# Calculated formation energy, volume per atom, effective electron mass and density for crystals that contain selenium

The table below lists the calculated formation energy, volume per atom, effective electron mass and density of 10 crystals that contain selenium. All values were obtained with SOGGA in VASP.

```
crystal             formation energy (eV/atom)  volume per atom (Å³)  electron mass (mₑ)  density (g/cm³)
CaMgGaAgSe4 (I-4)                        -0.86                  26.8                0.16              4.3
NaGa2AgSe4 (I-4)                         -0.56                  25.1                0.12              4.9
Mg2GaAgSe4 (I-42m)                       -0.75                  25.0                0.13              4.5
Mg2Zn3TeSe4 (R3m)                        -0.70                  24.8                0.11              4.6
Mg2AlCuSe4 (I-42m)                       -0.82                  23.5                0.15              4.0
CaCu2GeSe4 (I-42m)                       -0.57                  23.1                0.13              5.0
Zn3HgSeS3 (R3m)                          -0.57                  21.2                0.11              5.6
MgZn2SeS2 (I-4m2)                        -0.90                  21.2                0.17              3.9
In4SeC2S (I-4)                            0.21                  20.9                0.06              5.9
Zn2BeSeS2 (I-4m2)                        -0.76                  18.2                0.19              4.3
```

The largest effective electron mass in the table belongs to Zn2BeSeS2 (0.19 mₑ), the smallest to In4SeC2S (0.06 mₑ). Broadly speaking, effective electron mass and density move in opposite directions in this table. One departure from the rule concerns CaCu2GeSe4 and Mg2Zn3TeSe4. Although CaCu2GeSe4 has the larger effective electron mass (0.13 mₑ, compared with 0.11 mₑ), its density of 5.0 g/cm³ is higher than the 4.6 g/cm³ of Mg2Zn3TeSe4.